# Surface energy, band gap and mean nearest-neighbour distance: results for films with (11-20) faces

This table holds surface energy, band gap and mean nearest-neighbour distance for 10 films with (11-20) faces. The calculations used PBEsol as implemented in Quantum ESPRESSO.

| crystal | crystal structure | film | surface energy (J/m²) | band gap (eV) | mean nearest-neighbour distance (Å) |
|---|---|---|---|---|---|
| Nb2C(11-20) | CdI2 type | 4.7 Å | 3.24 | 0.0 | 2.09 |
| HfN(11-20) | NiAs type | 9.4 Å | 2.89 | 0.0 | 2.17 |
| CoRh(11-20) | R-3m | 3.9 Å | 2.66 | 0.0 | 2.40 |
| NiCu(11-20) | R-3m | 6.2 Å | 2.42 | 0.0 | 2.39 |
| LaCu2(11-20) | P6/mmm | 4.3 Å | 1.33 | 0.0 | 2.59 |
| NaNbO3(11-20) | R3c | 8.2 Å | 1.03 | 2.8 | 1.95 |
| PdSe(11-20) | NiAs type | 5.7 Å | 0.64 | 0.0 | 2.51 |
| AlGaAsN(11-20) | R3m | 5.3 Å | 0.54 | 0.5 | 2.02 |
| CaPbS2(11-20) | R-3m | 4.1 Å | 0.46 | 2.6 | 2.66 |
| ZnCdHgSe3(11-20) | P3m1 | 6.3 Å | 0.30 | 1.2 | 2.50 |

A higher surface energy tends to go with a smaller band gap. Not all crystals follow this. NaNbO3(11-20) has a higher surface energy than AlGaAsN(11-20), 1.03 J/m² against 0.54 J/m². Its band gap, 2.8 eV, is still larger than the 0.5 eV of AlGaAsN(11-20).